For 9 crystals of space group R-3m we calculated effective hole mass and minimum direct gap with LDA, using GPAW, and collected the results in the table. Before these calculations, the structures were relaxed with PBEsol.

```json
[
  {"crystal": "Rb4HgP2", "hole mass (mₑ)": 1.70, "minimum direct gap (eV)": 0.801},
  {"crystal": "NaCoO2", "hole mass (mₑ)": 4.26, "minimum direct gap (eV)": 0.841},
  {"crystal": "ZnGeN2", "hole mass (mₑ)": 0.62, "minimum direct gap (eV)": 0.953},
  {"crystal": "K4HgP2", "hole mass (mₑ)": 2.15, "minimum direct gap (eV)": 0.959},
  {"crystal": "Cs4HgP2", "hole mass (mₑ)": 1.02, "minimum direct gap (eV)": 0.985},
  {"crystal": "Na4HgP2", "hole mass (mₑ)": 0.70, "minimum direct gap (eV)": 1.000},
  {"crystal": "B", "hole mass (mₑ)": 0.29, "minimum direct gap (eV)": 1.708},
  {"crystal": "RbLuTe2", "hole mass (mₑ)": 0.28, "minimum direct gap (eV)": 1.882},
  {"crystal": "MgGeN2", "hole mass (mₑ)": 0.69, "minimum direct gap (eV)": 2.723}
]
```

For the effective hole mass, the two ends of the table are RbLuTe2 at 0.28 mₑ and NaCoO2 at 4.26 mₑ. The effective hole mass and the minimum direct gap tend to move in opposite directions: a larger effective hole mass usually comes with a smaller minimum direct gap. The tendency does not hold for Cs4HgP2 and ZnGeN2. The effective hole mass of Cs4HgP2 is larger, at 1.02 mₑ against 0.62 mₑ, but its minimum direct gap is larger: 0.985 eV against 0.953 eV. The same happens for MgGeN2 and B. Although MgGeN2 has the larger effective hole mass of the two (0.69 mₑ for MgGeN2, 0.29 mₑ for B), its minimum direct gap is larger, with 2.723 eV against 1.708 eV for B. Replacing one element by its heavier group neighbours, as in Na4HgP2 0.70 mₑ, K4HgP2 2.15 mₑ, Rb4HgP2 1.70 mₑ, Cs4HgP2 1.02 mₑ, moves the effective hole mass in both directions.